This brief records the elastic constant C11, bulk modulus and density calculated for 10 crystals that contain silicon. All values came from PET-MAD-S 1.6 calculations run in UPET 0.3.1.

| crystal | C11 (GPa) | bulk modulus (GPa) | density (g/cm³) |
|---|---|---|---|
| SiGe2Pb (R3m) | 92.5 | 55.02 | 6.0 |
| Cu2HgSiS4 (I-42m) | 100.6 | 74.50 | 5.2 |
| Si2Ge3Sn (P3m1) | 119.0 | 66.69 | 4.6 |
| SiSn (P3m1) | 104.7 | 57.14 | 4.5 |
| Si4SnC3 (P3m1) | 251.9 | 146.08 | 4.0 |
| Si3Sn (P-4m2) | 133.1 | 72.32 | 3.6 |
| Si2Ge (P-3m1) | 156.7 | 81.39 | 3.4 |
| Si9Sn (I-4m2) | 151.8 | 80.64 | 2.9 |
| Si7Ge (P-43m) | 137.6 | 84.78 | 2.7 |
| Si5C (P3m1) | 173.1 | 105.48 | 2.5 |

Of all entries, SiGe2Pb gave the highest density (6.0 g/cm³) and Si5C the lowest (2.5 g/cm³). Crystals with a higher elastic constant C11 mostly had a lower density. Against this, Si4SnC3 had a higher elastic constant C11 than Si7Ge (251.9 GPa and 137.6 GPa), while its density was higher (4.0 g/cm³ and 2.7 g/cm³).